The following table holds 14 crystals of three elements. For each of them the elastic constant C13, Young's modulus and minimum optical phonon frequency were calculated with PET-OMAD-S, and the program used was UPET.

```
crystal   structure  C13 (GPa)  Young's modulus (GPa)  min. optical phonon at Γ (cm⁻¹)
Rb2PtC2       P-3m1        9.4                   46.0                            35.28
KZn4As3      P4/mmm       18.5                   43.4                            35.73
SrMg2As2      P-3m1       24.0                   85.0                           108.32
GaIn4Sb5        R3m       24.7                   54.4                            25.86
KCu2Se2      I4/mmm       28.3                   43.5                            85.24
CaIn2Sn      P4/mmm       31.6                   56.9                            68.57
Al2InAs3       P3m1       34.1                   78.8                            43.31
LaScPb       I4/mmm       35.8                   53.7                            46.56
Ga4SbAs3      I-42m       43.2                   91.6                            71.68
CaRu2As2     I4/mmm       65.1                  141.3                           138.77
MgZnO2         P3m1       96.9                  110.3                           122.40
TiNbC2       P4/mmm      106.2                  396.1                           248.56
AgPtIr3         R3m      154.9                  319.8                            52.05
TiTaW2       P4/mmm      179.3                  119.6                           102.29
```

- There is a tendency for the minimum optical phonon frequency and the Young's modulus to rise together: crystals with a higher minimum optical phonon frequency usually have a higher Young's modulus.
- SrMg2As2 and AgPtIr3 go against this. Although SrMg2As2 has the higher minimum optical phonon frequency of the two (108.32 cm⁻¹ and 52.05 cm⁻¹), its Young's modulus of 85.0 GPa is lower than the 319.8 GPa of AgPtIr3.
- Of all the crystals in the table, TiNbC2 has the highest minimum optical phonon frequency, 248.56 cm⁻¹, and GaIn4Sb5 the lowest, 25.86 cm⁻¹.